**Calculated net spin moment per atom and formation energy for crystals that contain copper**

We calculated the net spin moment per atom and formation energy of 16 crystals that contain copper with PBE+U in VASP, and the table collects the results. The mean atomic mass is not a result of the calculations. It follows from the formula.

| crystal | mean atomic mass (u) | net moment per atom (μB) | formation energy (eV/atom) |
|---|---|---|---|
| Gd2Zn2CuRh (Pnma) | 101.95 | 2.45 | -0.48 |
| Gd3AlCu8 (P6_3/mmc) | 83.92 | 1.87 | -0.20 |
| GdCu3S3 (R-3) | 63.44 | 1.00 | -1.06 |
| LiGd4CuO7 (C2/m) | 62.42 | 0.00 | -3.25 |
| Eu4Mg15AlCu4 (Cmmm) | 52.23 | 1.22 | -0.06 |
| Sr3CrCuO6 (C2/c) | 43.13 | 0.00 | -2.50 |
| Co3Cu4SbO8 (R-3m) | 42.55 | 0.17 | -1.23 |
| Rb4CoCu3F12 (Amm2) | 40.97 | 0.10 | -2.42 |
| VCuAgO4 (Pnma) | 40.91 | 0.00 | -1.48 |
| CrNiCu2O4 (P2/c) | 37.72 | 0.50 | -1.40 |
| RbFeCuF6 (C2/c) | 35.43 | 0.00 | -2.52 |
| Mn9Zn2CuO16 (C2) | 33.74 | 0.14 | -1.92 |
| VCrCuO4 (Imma) | 32.93 | 0.00 | -1.85 |
| VCuPO4 (P2_1/c) | 29.92 | 0.00 | -2.06 |
| MgNiCuF6 (P-31c) | 28.95 | 0.33 | -2.61 |
| Na8V2Cu3O10 (Cm) | 27.67 | 0.30 | -1.60 |

Comparing any two crystals, the one with the higher formation energy usually has the larger net spin moment per atom too. For VCuAgO4 and MgNiCuF6, the formation energy is -1.48 eV/atom and -2.61 eV/atom, and the net spin moment per atom is 0.00 μB and 0.33 μB. Here the crystal with the higher formation energy has the smaller net spin moment per atom, against the tendency. Of the crystals listed, 3 contain fluorine. Their mean formation energy is -2.52 eV/atom, compared with -1.47 eV/atom for the others. The highest formation energy belongs to Eu4Mg15AlCu4, at -0.06 eV/atom. The lowest belongs to LiGd4CuO7, at -3.25 eV/atom.